Calculated Fermi velocity, degree of spin polarisation near the Fermi level, density of states near the Fermi level and maximum atomic spin moment of crystals that contain cobalt

This table gives calculated values of the Fermi velocity, degree of spin polarisation near the Fermi level, density of states near the Fermi level and maximum atomic spin moment for 7 crystals that contain cobalt. The calculations were carried out with r2SCAN-L in VASP 6.6.1. The atomic positions and cell shapes were optimized in advance with another method, PBEsol.

\begin{tabular}{lrrrrr}
\hline
crystal & structure & mean Fermi velocity (×10⁵ m/s) & degree of spin polarisation (\%) & DOS within 0.2 eV of the Fermi level (states/eV per atom) & max. spin moment of an atom (μB) \\
\hline
CoAg & R-3m & 4.75 & 57 & 0.644 & 1.8 \\
FeCoPdPt & Pmmm & 4.41 & 39 & 0.506 & 3.1 \\
FeCo2Pd & P4/mmm & 3.83 & 66 & 0.803 & 2.8 \\
FeCo2Pt & P4/mmm & 3.73 & 60 & 0.836 & 2.8 \\
FeCo2Ni & P4/mmm & 3.70 & 63 & 0.805 & 2.7 \\
CoNi2 & P-3m1 & 3.25 & 74 & 1.112 & 1.7 \\
CoPdPtRu & Pmmm & 3.22 & 19 & 1.192 & 2.0 \\
\hline
\end{tabular}

Of all the entries, CoPdPtRu shows the lowest Fermi velocity and CoAg the highest, with values of 3.22 ×10⁵ m/s and 4.75 ×10⁵ m/s respectively. In general, the density of states near the Fermi level is lower where the Fermi velocity is higher, with some exceptions.

A case that does not fit is that of CoAg and FeCoPdPt. The Fermi velocity is 4.75 ×10⁵ m/s for CoAg and 4.41 ×10⁵ m/s for FeCoPdPt, and the density of states near the Fermi level is 0.644 states/eV per atom and 0.506 states/eV per atom, so the crystal with the higher Fermi velocity here has the higher density of states near the Fermi level. The series FeCo2Ni 3.70 ×10⁵ m/s, FeCo2Pd 3.83 ×10⁵ m/s, FeCo2Pt 3.73 ×10⁵ m/s differs only in one element, taken from successive rows of the same group, and its Fermi velocity changes direction along the way.